## Computed lattice parameter a and band gap of crystals of space group I-4m2 that contain antimony

The table below lists the lattice parameter a and band gap of 10 crystals of space group I-4m2 that contain antimony. I calculated all values with PBE+D4 in CP2K 2026.2.

| crystal | a (Å) | band gap (eV) |
|---|---|---|
| K5BaSrSb3 | 5.82 | 0.5 |
| In3SbAs2 | 4.44 | 0.0 |
| In5SbAs4 | 4.40 | 0.0 |
| Al3Ga2Sb5 | 4.35 | 0.7 |
| In3SbP2 | 4.33 | 0.0 |
| GaIn2SbAs2 | 4.33 | 0.0 |
| AlGa2Sb2P | 4.18 | 0.5 |
| AlGa2SbAs2 | 4.13 | 0.3 |
| Al3SbAs2 | 4.13 | 1.2 |
| Ga3SbAs2 | 4.13 | 0.0 |

Compare In5SbAs4 with Al3Ga2Sb5. With 4.40 Å and 4.35 Å, the two are almost alike in lattice parameter a, yet the band gap is 0.0 eV for In5SbAs4 and 0.7 eV for Al3Ga2Sb5. There is no clear tendency linking the lattice parameters a and the band gaps of these crystals.

Measured band gaps are usually larger than those calculated with PBE+D4.